## Comparing surface energy and mean nearest-neighbour distance across films that contain selenium

All values in the table are calculated results: the surface energy and mean nearest-neighbour distance of 12 films that contain selenium, obtained with PET-OMAD-S+D3(BJ) in UPET.

```
crystal             crystal structure    film  surface energy (J/m²)  mean nearest-neighbour distance (Å)
ZnBeCdSe3(11-20)                 P3m1   5.9 Å                   0.60                                2.316
Zn3Se2S(100)                   Cmc2_1   5.9 Å                   0.66                                2.331
GaCuSe2(110)                    I-42d  11.9 Å                   0.67                                2.348
ZnCdSe2(010)                       Cm   8.3 Å                   0.54                                2.439
Zn4CdTe2Se3(11-20)                R3m   8.3 Å                   0.49                                2.465
Cd2SeS(110)                     I-42d   6.3 Å                   0.63                                2.490
ZnCd3Se4(010)                      Cm   6.3 Å                   0.55                                2.494
ZnCdTeSe(11-20)                  P3m1   6.4 Å                   0.43                                2.503
Mg2CdSe3(010)                      Cc  19.0 Å                   0.63                                2.535
NaNbSe2(11-20)               P6_3/mmc   3.5 Å                   1.31                                2.641
CdPbTeSe(11-20)                  P3m1  11.6 Å                   0.35                                2.711
Bi3SbTe4Se2(010)                   Cm   4.3 Å                   0.59                                2.732
```

NaNbSe2(11-20) comes out with the highest surface energy in the table, 1.31 J/m², while CdPbTeSe(11-20) has the lowest, 0.35 J/m². We looked for a link between the surface energy and the mean nearest-neighbour distance, but in this table there is no clear one. The 8 crystals that contain cadmium have a mean surface energy of 0.53 J/m², compared with 0.81 J/m² for the others.